The band gap and volume per atom of 10 crystals that contain scandium were calculated with HSE06 in the unnamed plane-wave code and are gathered in the table that follows. Not all of the crystals listed here are necessarily accessible in practice, since calculations of this kind do not settle that question, and some exist only on paper.

```
crystal               band gap (eV)  volume per atom (Å³)
LuScAs2O8 (I-4m2)               6.0                  12.1
LuScTa2O8 (I-4m2)               5.7                  13.6
ScHfTaO6 (P4_2nm)               5.1                  12.1
ScGaO3 (P6_3/mmc)               4.7                  11.0
ScAuO2 (P6_3/mmc)               3.0                  13.8
ScTiO3 (Pmn2_1)                 0.8                   9.7
Sc2AlSi2 (Immm)                 0.0                  17.4
Sc2Ga4FeGe2 (I4/mmm)            0.0                  17.0
ScCu3 (I4/mmm)                  0.0                  14.4
MgScZn2 (Heusler)               0.0                  17.9
```

Averaged over the 6 crystals that contain oxygen, the band gap is 4.2 eV, against 0.0 eV for the rest. Sorting the table by band gap shows the volume per atom changing in the opposite direction in most cases, if not in all. Among the crystals that break the pattern are LuScTa2O8 and ScTiO3, where a larger band gap for LuScTa2O8 (5.7 eV against 0.8 eV) goes with a larger volume per atom (13.6 Å³ against 9.7 Å³).